Density, band gap and mean nearest-neighbour distance of crystals of space group R-3 that contain hydrogen

For 14 crystals of space group R-3 that contain hydrogen, the density, band gap and mean nearest-neighbour distance were calculated with PBEsol using VASP 6.6.1. The results are given in the table.

| crystal | density (g/cm³) | band gap (eV) | mean nearest-neighbour distance (Å) |
|---|---|---|---|
| HfWH2O6 | 8.5 | 2.11 | 1.558 |
| ZnGeH6 | 2.9 | 0.00 | 1.702 |
| AsTe3H | 6.7 | 0.00 | 2.363 |
| PTe3H | 6.4 | 0.00 | 2.352 |
| NbBiH2O6 | 7.0 | 1.00 | 1.557 |
| TaHO3 | 6.8 | 2.72 | 1.623 |
| TaNbH2O6 | 7.0 | 2.09 | 1.561 |
| CdPtH6 | 7.3 | 0.83 | 1.693 |
| LiBiH6 | 4.7 | 0.00 | 1.923 |
| SbTe3H | 6.7 | 0.00 | 2.391 |
| MgGeH6 | 2.5 | 0.26 | 1.711 |
| Li3AlH6 | 1.0 | 3.37 | 1.784 |
| ZrWH2O6 | 6.8 | 2.05 | 1.560 |
| WSnH2O6 | 7.5 | 2.20 | 1.551 |

Averaged over the 3 crystals that contain tellurium, the band gap is 0.00 eV, while the other crystals give a mean of 1.51 eV. Crystals with a larger mean nearest-neighbour distance tend to have a smaller band gap, although not without exception. One deviation concerns Li3AlH6 and NbBiH2O6: with 1.784 Å against 1.557 Å, Li3AlH6 has the larger mean nearest-neighbour distance, yet its band gap, 3.37 eV, is larger than the 1.00 eV of NbBiH2O6.